This table holds calculated density of states near the Fermi level and maximum shift of a host atom for 20 point defects in crystals that contain niobium. The calculations used PBEsol and were run in the unnamed code.

| crystal | crystal structure | defect | DOS within 0.4 eV of the Fermi level (states/eV per atom) | max. shift of a host atom (Å) |
|---|---|---|---|---|
| NbWCN | Pmm2 | C-on-N antisite, cell of 32 atoms | 0.161 | 0.01 |
| Ta3Nb | Fm-3m | Ta-on-Nb antisite, cell of 32 atoms | 1.282 | 0.02 |
| ZrHf3Nb4N8 | P-6m2 | Hf-on-Nb antisite (site 2 of 2), cell of 32 atoms | 0.353 | 0.03 |
| Ti3NbSi4 | Pmmm | Nb-on-Ti antisite (next to 8 Si and 4 Ti), cell of 32 atoms | 0.603 | 0.04 |
| NbW3 | P4/mmm | Nb vacancy, cell of 31 atoms | 0.564 | 0.04 |
| Ti4NbN5 | R-3m | N vacancy (site 1 of 3), cell of 39 atoms | 0.417 | 0.05 |
| HfTaNb4N6 | Amm2 | N vacancy (next to 5 Nb and 1 Ta), cell of 23 atoms | 0.342 | 0.05 |
| Nb3CrS6 | P6_322 | Cr vacancy, cell of 39 atoms | 0.332 | 0.06 |
| ZrNb3C4 | R-3m | Nb vacancy (site 1 of 2), cell of 31 atoms | 0.305 | 0.07 |
| TaNbC2 | Pmma | Nb vacancy, cell of 31 atoms | 0.435 | 0.08 |
| TaNbW2 | P2/m | Ta vacancy, cell of 31 atoms | 0.704 | 0.11 |
| NbW2S6 | – | S-on-W antisite (site 1 of 2), sheet, cell of 27 atoms | 0.425 | 0.11 |
| NbMoN2 | P-6m2 | Mo vacancy, cell of 35 atoms | 0.222 | 0.12 |
| Ti3Nb2CN4 | Cm | Nb vacancy (next to 2 C and 4 N), cell of 29 atoms | 0.335 | 0.12 |
| HfNbC2 | P4/mmm | Nb vacancy, cell of 31 atoms | 0.264 | 0.13 |
| NbAl6W | P4/mmm | Nb vacancy, cell of 31 atoms | 0.413 | 0.14 |
| Ta7Nb9 | Pm-3m | Nb vacancy (next to 8 Nb), cell of 31 atoms | 1.224 | 0.15 |
| NbVO4 | I4_1md | Nb-on-V antisite, cell of 36 atoms | 0.437 | 0.16 |
| TiNbSi4 | Amm2 | Ti vacancy, cell of 29 atoms | 0.315 | 0.18 |
| NbW2Si6 | C222 | Si-on-W antisite, cell of 36 atoms | 0.313 | 0.21 |

In this set, the Ta-on-Nb antisite in Ta3Nb has the highest density of states near the Fermi level and the C-on-N antisite in NbWCN the lowest density of states near the Fermi level, with values of 1.282 states/eV per atom and 0.161 states/eV per atom. In this table, the maximum shift of a host atom and the density of states near the Fermi level show no clear relation. Crystals that contain tantalum (5 of them) average 0.797 states/eV per atom in density of states near the Fermi level, while the others average 0.364 states/eV per atom.